Table of maximum shift of a host atom and maximum gap near the Fermi level for point defects in crystals that contain carbon

This table summarises the maximum shift of a host atom and maximum gap near the Fermi level of 11 point defects in crystals that contain carbon. Each value comes from a GFN1-xTB calculation run in tblite.

```
crystal  crystal structure                                                                   defect  max. shift of a host atom (Å)  max. gap near the Fermi level (eV)
C                  diamond                                         F interstitial, cell of 55 atoms                          0.726                                 3.8
SiC                   Amm2  H interstitial, +3% biaxial strain in the (001) plane, cell of 33 atoms                          0.484                                 1.0
TiSi4C5                R3m                                         C interstitial, cell of 41 atoms                          0.395                                 0.2
GeC                 P6_3mc                         C-on-Ge antisite (site 1 of 3), cell of 36 atoms                          0.374                                 1.8
Si4PbC5                R3m                                C vacancy (site 2 of 5), cell of 29 atoms                          0.364                                 0.3
Si3PbC4               Pmm2                               C vacancy (next to 2 Si), cell of 31 atoms                          0.310                                 0.9
Si5SnC6               P3m1                         C-on-Si antisite (site 4 of 5), cell of 36 atoms                          0.305                                 1.6
Si7SnC8                 Pm                         C-on-Si antisite (site 5 of 7), cell of 32 atoms                          0.279                                 1.9
Si5PbC6               P3m1                                        Cu interstitial, cell of 37 atoms                          0.248                                 0.7
Si4SnC5                R3m                                        Cu interstitial, cell of 41 atoms                          0.145                                 1.4
TiSi5C6               P3m1                                         H interstitial, cell of 49 atoms                          0.095                                 0.4
```

At 3.8 eV, the maximum gap near the Fermi level of the F interstitial in C is the largest in the set. At the other end, the C interstitial in TiSi4C5 has a maximum gap near the Fermi level of 0.2 eV. Sorting by maximum gap near the Fermi level does not bring the maximum shift of a host atom into any recognisable order.